### Formation energy, band gap and mean nearest-neighbour distance for crystals that contain phosphorus

The data set covers 8 crystals that contain phosphorus. For each crystal it gives formation energy, band gap and mean nearest-neighbour distance, calculated with MS-B86bl using VASP.

```
crystal,structure,formation energy (eV/atom),band gap (eV),mean nearest-neighbour distance (Å)
B4AsP3,Cm,-0.36,1.3,1.9761
B4As3P,Cm,-0.16,1.3,2.0233
Al6SbP5,P3m1,-0.55,0.5,2.4090
In6SbP5,P3m1,-0.16,0.0,2.5958
AlIn3P3N,P3m1,-0.11,0.0,2.3614
GaP,zinc blende,-0.41,1.9,2.3706
GaP,WC type,0.18,0.0,2.5919
B2AsP,Cm,-0.26,1.3,1.9938
```

The formation energy ranges from -0.55 eV/atom for Al6SbP5 to 0.18 eV/atom for GaP (WC type). Where the formation energy is higher, the band gap is usually smaller. Compare B4AsP3 with Al6SbP5. The formation energy of B4AsP3, -0.36 eV/atom, is higher than the -0.55 eV/atom of Al6SbP5. The band gap of B4AsP3, 1.3 eV, is larger than the 0.5 eV of Al6SbP5. This goes against the tendency.